Work function and density of states near the Fermi level of films with (010) faces

The table lists the work function and density of states near the Fermi level of 19 films with (010) faces. The values were calculated with LDA in GPAW 26.7.0. The geometries come from an earlier relaxation with PBE.

```
crystal	crystal structure	film	work function (eV)	DOS within 0.2 eV of the Fermi level (states/eV per atom)
TiRe(010)	–	9 Å, Ti at the surface	5.03	1.20
CrAs(010)	–	7 Å, As at the surface	4.99	0.82
Cr2AsP(010)	–	7 Å, P at the surface	4.83	0.82
TiSi(010)	Cmmm	6.3 Å	3.80	0.77
HfTiSi2(010)	Pmc2_1	10.3 Å	4.17	0.72
Ca2ZnSn(010)	Amm2	8.7 Å	3.26	0.69
TaNi4Si2Ge(010)	–	12 Å, Ta at the surface	4.69	0.62
Ti2NbN3(010)	Immm	4.3 Å	3.24	0.59
ScNbSi4(010)	Amm2	3.6 Å	4.52	0.56
Ti2PdPtSi4(010)	–	13 Å, Pd at the surface	4.79	0.51
Ni2SiGe(010)	–	12 Å, Ge at the surface	4.68	0.51
Nb3CN2(010)	Immm	8.8 Å	3.83	0.48
Cu3AuSn4(010)	C2/m	8.5 Å	4.58	0.46
GaAlSb2(010)	Cm	8.4 Å	4.66	0.44
CoCuSi2(010)	Pmn2_1	15.6 Å	4.81	0.43
AuPdSn2(010)	–	8 Å, Au at the surface	4.75	0.42
MoSi2C3(010)	Imm2	19.3 Å	5.48	0.39
Ta2NbC3(010)	Immm	4.5 Å	3.78	0.38
RhSi(010)	P2_1/c	9.2 Å	4.83	0.31
```

The work function ranges from 3.24 eV for Ti2NbN3(010) to 5.48 eV for MoSi2C3(010). No clear link between the density of states near the Fermi level and the work function appears in these data. Averaged over the 4 crystals that contain niobium, the work function is 3.84 eV. Averaged over the others, it is 4.62 eV.